Calculations with rev-vdW-DF2 in VASP 6.6.1 gave the density, density of states near the Fermi level and net spin moment per atom shown below for 9 crystals that contain iron.

| crystal | structure | density (g/cm³) | DOS within 0.2 eV of the Fermi level (states/eV per atom) | net moment per atom (μB) |
|---|---|---|---|---|
| FeCl3 | P6_3/mcm | 3.2 | 0.71 | 0.250 |
| FePbCO2 | P4/mmm | 8.7 | 0.42 | 0.312 |
| NbFeSe2O2 | P2/m | 5.8 | 0.57 | 0.510 |
| FeC2S2N2 | C2/m | 2.5 | 0.46 | 0.571 |
| CrFeSe2 | P-4m2 | 5.9 | 0.51 | 0.638 |
| FeB | I4_1/amd | 7.0 | 0.73 | 0.663 |
| FeCuI4 | P2/m | 5.7 | 1.02 | 0.752 |
| CrFeBr4 | Cm | 4.7 | 0.73 | 1.311 |
| FeCl2 | P-3m1 | 3.5 | 0.81 | 1.333 |

The extremes of net spin moment per atom are 1.333 μB for FeCl2 and 0.250 μB for FeCl3. As a rule, the density of states near the Fermi level is higher for the crystals whose net spin moment per atom is larger. FeC2S2N2 departs from the tendency relative to FeCl3: a larger net spin moment per atom (0.571 μB against 0.250 μB) with a lower density of states near the Fermi level (0.46 states/eV per atom against 0.71 states/eV per atom). Whether all listed crystals can be made is not established by these calculations. Some are known only on paper.